The Fermi velocities of crystals of two elements

For 13 crystals of two elements, the table gives the Fermi velocities. The values come from calculations with PBE, carried out in VASP. The crystal structures had been relaxed beforehand with a different method, PBEsol. The column of mean atomic masses is taken from the formulas rather than computed.

```
crystal     structure  mean atomic mass (u)  mean Fermi velocity (×10⁵ m/s)
AgW3             Cmmm                 164.8                           5.439
Hf2Pd          I4/mmm                 154.5                           4.819
AlAu2          I4/mmm                 140.3                          11.639
MgPb             Pmma                 115.8                          11.348
WGe2           I4/mmm                 109.7                           4.579
Cu3Au            R-3m                  96.9                          10.681
CuRu3      Cu3Au type                  91.7                           3.311
Al2Pt    antifluorite                  83.0                           9.928
BiS3              R3m                  76.3                           4.034
Ni2Mo            Immm                  71.1                           3.877
NbCo3      Cu3Au type                  67.4                           2.689
TiS           WC type                  40.0                           2.517
Ti2O        CdI2 type                  37.2                           3.691
```

- The mean atomic mass and the Fermi velocity mostly rise together in this table.
- Compare AgW3 with MgPb. The mean atomic mass is 164.8 u for AgW3 and 115.8 u for MgPb. The Fermi velocity, however, is 5.439 ×10⁵ m/s for AgW3 and 11.348 ×10⁵ m/s for MgPb, so it is lower for AgW3.
- Among these crystals, AlAu2 reaches the highest Fermi velocity. The crystal with the lowest Fermi velocity is TiS.